Calculations with PET-OMat-S in UPET were carried out for 9 crystals of three elements. The table lists the resulting Debye temperature and density.

```
crystal	elastic Debye temperature (K)	density (g/cm³)
Na4HgAs2 (R-3m)	192.26	3.6
YZn4Al8 (I4/mmm)	244.21	4.2
RbBiSe2 (R-3m)	184.86	5.7
La3LuS4 (Pm-3m)	251.15	6.2
Zr3VN (Cmcm)	360.31	6.6
NiMoSi2 (P2_1)	464.67	6.7
Cr4AlGa (P4/nmm)	518.49	6.7
InFe6Si (R-3m)	358.82	8.1
NiIrRu (P3m1)	437.66	14.7
```

In most cases, the crystals with the higher Debye temperature also showed the higher density. Cr4AlGa and NiIrRu went against this trend. Cr4AlGa had the higher Debye temperature of the two (518.49 K against 437.66 K), yet its density was lower: 6.7 g/cm³ against 14.7 g/cm³. NiIrRu came out with the highest density, 14.7 g/cm³. At the other end, Na4HgAs2 gave 3.6 g/cm³.